**A table of maximum gap near the Fermi level and change in volume per atom for point defects in crystals that contain bismuth**

The table lists the maximum gap near the Fermi level and change in volume per atom of 7 point defects in crystals that contain bismuth, calculated with rVV10 in the unnamed plane-wave code.

| crystal | crystal structure | defect | max. gap near the Fermi level (eV) | change in volume (%) |
|---|---|---|---|---|
| Bi2S2O | Cmme | I-doped, cell of 30 atoms | 0.8 | 3.655 |
| Bi4Sb2Te9 | C2/m | Sc-doped, cell of 30 atoms | 0.5 | -0.662 |
| BiTeF | P6_3mc | I-doped, cell of 24 atoms | 0.8 | 0.492 |
| BiI | C2/m | S-doped, cell of 24 atoms | 0.3 | -2.204 |
| GeBi2Te4 | R3m | 6.25% As | 0.3 | -2.111 |
| Bi2Sb2Te5S | Cm | Pb-doped, cell of 30 atoms | 0.2 | 0.318 |
| SrBi2O4 | C2/m | 6.25% S | 2.3 | 7.657 |

At the top of the maximum gap near the Fermi level scale stands SrBi2O4 with 6.25% S with 2.3 eV, at the bottom Pb-doped Bi2Sb2Te5S with 0.2 eV. Crystals with a larger change in volume per atom tend to have a larger maximum gap near the Fermi level as well. Pb-doped Bi2Sb2Te5S is an exception: its change in volume per atom is larger than that of S-doped BiI (0.318 % against -2.204 %), yet its maximum gap near the Fermi level is smaller (0.2 eV against 0.3 eV). Averaged over the 4 crystals that contain tellurium, the maximum gap near the Fermi level is 0.5 eV, against 1.1 eV for the rest.